**Crystals that contain cadmium compared by density and formation energy**

The rows hold 10 crystals that contain cadmium. Their density and formation energy are calculated values, obtained with PBEsol in VASP. The mean atomic mass was not computed. It is read off the chemical formula.

```
crystal	structure	density (g/cm³)	mean atomic mass (u)	formation energy (eV/atom)
CdCo2SnO6	R3	7.0	44.50	-1.22
Cd5HgS6	P-3m1	6.6	79.58	-0.45
CdSnO3	Pnma	7.6	55.82	-1.51
SrHfZnCd3Sb4	Pm	7.5	115.58	-0.22
CdAg2SnS4	I-42m	5.0	71.89	-0.35
Sc2CdO4	R3m	4.8	38.05	-2.81
MgAlGa3CdO8	R3m	5.5	35.78	-2.18
Cd2Au3Pd2Si3	P2/m	10.8	111.28	-0.19
LaCd2Ru2B	P4/mmm	8.9	96.11	-0.12
Mg2Cd3O5	I-4m2	5.4	46.58	-1.67
```

Where the formation energy is higher, the density is mostly higher too. CdAg2SnS4 breaks the tendency. With -0.35 eV/atom, its formation energy is higher than the -1.51 eV/atom of CdSnO3. Its density of 5.0 g/cm³ is lower than the 7.6 g/cm³ of CdSnO3. The highest density belongs to Cd2Au3Pd2Si3 (10.8 g/cm³), and the lowest density to Sc2CdO4 (4.8 g/cm³).